Take 12 crystals of space group P-6m2. Their c-axis product of resistivity and mean free path and Drude plasma energy were worked out with PBEsol in the unnamed code, and that is what the table shows. Keep in mind that the mean atomic mass is fixed by the formula and isn't calculated.

| crystal | c-axis product of resistivity and mean free path (×10⁻¹⁶ Ω m²) | mean atomic mass (u) | Drude plasma energy (eV) |
|---|---|---|---|
| Cu3Pt | 11.04 | 96.43 | 7.337 |
| InPd2Sb | 18.78 | 112.36 | 6.516 |
| Au2PdSn | 10.39 | 154.77 | 6.367 |
| IrMo3 | 8.69 | 120.02 | 6.270 |
| In2Ni3Sn | 7.18 | 87.40 | 4.813 |
| TaNbSi2 | 8.22 | 82.51 | 4.751 |
| TiNbCu2 | 11.13 | 66.97 | 4.575 |
| HfTaN2 | 7.89 | 96.86 | 4.539 |
| ZrTaN2 | 7.53 | 75.05 | 4.503 |
| TiTaN2 | 6.41 | 64.21 | 4.490 |
| BaAlGe | 37.88 | 78.98 | 3.467 |
| TiTa2N3 | 94.04 | 75.30 | 3.198 |

Looking across the table, a higher mean atomic mass tends to come with a higher Drude plasma energy. The tendency does not hold for every pair. IrMo3 has the higher mean atomic mass (120.02 u against 96.43 u for Cu3Pt), yet its Drude plasma energy of 6.270 eV is lower than that of Cu3Pt, at 7.337 eV. We see the same kind of exception again with BaAlGe and TiNbCu2. Here BaAlGe has the higher mean atomic mass, 78.98 u against 66.97 u for TiNbCu2, so you might expect its Drude plasma energy to follow, but the Drude plasma energy of BaAlGe is lower, at 3.467 eV compared with 4.575 eV. With mean atomic masses of 96.43 u and 96.86 u, Cu3Pt and HfTaN2 are practically level, while their Drude plasma energies, 7.337 eV and 4.539 eV, differ clearly. Averaged over the 4 crystals that contain nitrogen, the Drude plasma energy is 4.183 eV. For the remaining ones it is 5.512 eV. If you run down the column, Cu3Pt has the highest Drude plasma energy at 7.337 eV, and TiTa2N3 has the lowest at 3.198 eV.